## Computed minimum direct gaps for crystals with the zinc-blende structure

This table contains minimum direct gaps of 8 crystals with the zinc-blende structure, computed at the PBE level with GPAW 26.7.0. The geometries used here were obtained from an earlier relaxation with PBEsol. No calculation is involved in the mean atomic mass, which is fixed by the formula.

\begin{tabular}{lrr}
\hline
crystal & minimum direct gap (eV) & mean atomic mass (u) \\
\hline
BeO & 7.505 & 13 \\
BeS & 5.872 & 21 \\
BeSe & 4.354 & 44 \\
CuCl & 0.377 & 49 \\
SiGe & 1.721 & 50 \\
AlAs & 1.986 & 51 \\
MgTe & 2.346 & 76 \\
CdTe & 0.786 & 120 \\
\hline
\end{tabular}

In general, the minimum direct gap is smaller where the mean atomic mass is higher. Not all crystals follow this pattern. For MgTe, the mean atomic mass is 76 u and thus higher than the 49 u of CuCl, while the minimum direct gap of MgTe (2.346 eV) is larger than that of CuCl (0.377 eV).

Of the listed crystals, BeO has the largest minimum direct gap, at 7.505 eV, and CuCl the smallest, at 0.377 eV. The minimum direct gap decreases steadily down the group in the series BeO 7.505 eV, BeS 5.872 eV, BeSe 4.354 eV, in which only one element is varied. Averaged over the 3 crystals that contain beryllium, the minimum direct gap is 5.910 eV. The remaining crystals average 1.443 eV.